## Table: mean nearest-neighbour distance, lattice parameter b and lattice parameter c of crystals of space group Pnma

The table lists mean nearest-neighbour distance, lattice parameter b and lattice parameter c for 6 crystals of space group Pnma. All values were calculated with OFR2 in VASP 6.6.1.

```
crystal  mean nearest-neighbour distance (Å)   b (Å)  c (Å)
CoSi                                   2.260  2.9041   5.96
RuGe                                   2.489  3.0595   6.44
NiSi                                   2.262  3.3120   5.58
NiGe                                   2.320  3.4358   5.77
PtSi                                   2.418  3.6076   5.94
ZrTe                                   2.868  3.7654   6.94
```

The largest mean nearest-neighbour distance in the table belongs to ZrTe. The smallest belongs to CoSi. Compare mean nearest-neighbour distance and lattice parameter b. In most cases, the crystal with the larger mean nearest-neighbour distance also has the larger lattice parameter b. RuGe and NiGe are one exception. The mean nearest-neighbour distance of RuGe is larger (2.489 Å against 2.320 Å). But its lattice parameter b is smaller (3.0595 Å against 3.4358 Å).